The density of states near the Fermi level, maximum atomic spin moment and degree of spin polarisation near the Fermi level given below for 6 crystals that contain oxygen come from calculations with optB86b-vdW in VASP. The geometries used here come from earlier relaxations with r2SCAN.

```json
[
  {"crystal": "BaNi3O4", "structure": "Cmmm", "DOS within 0.2 eV of the Fermi level (states/eV per atom)": 0.56, "max. spin moment of an atom (μB)": 0.953, "degree of spin polarisation (%)": 62.7},
  {"crystal": "SrRuO3", "structure": "I4/mcm", "DOS within 0.2 eV of the Fermi level (states/eV per atom)": 0.51, "max. spin moment of an atom (μB)": 1.169, "degree of spin polarisation (%)": 20.4},
  {"crystal": "Sr2VO4", "structure": "I4/mmm", "DOS within 0.2 eV of the Fermi level (states/eV per atom)": 0.33, "max. spin moment of an atom (μB)": 0.751, "degree of spin polarisation (%)": 82.7},
  {"crystal": "Fe2O3", "structure": "R-3c", "DOS within 0.2 eV of the Fermi level (states/eV per atom)": 1.33, "max. spin moment of an atom (μB)": 3.017, "degree of spin polarisation (%)": 32.7},
  {"crystal": "Sr2NbFeO6", "structure": "P4/mmm", "DOS within 0.2 eV of the Fermi level (states/eV per atom)": 0.29, "max. spin moment of an atom (μB)": 3.089, "degree of spin polarisation (%)": 40.2},
  {"crystal": "BaCu3O4", "structure": "Cmmm", "DOS within 0.2 eV of the Fermi level (states/eV per atom)": 0.32, "max. spin moment of an atom (μB)": 0.227, "degree of spin polarisation (%)": 0.1}
]
```

Across the table, the maximum atomic spin moment ranges from 0.227 μB for BaCu3O4 to 3.089 μB for Sr2NbFeO6. No consistent trend links the degree of spin polarisation near the Fermi level to the maximum atomic spin moment in these data.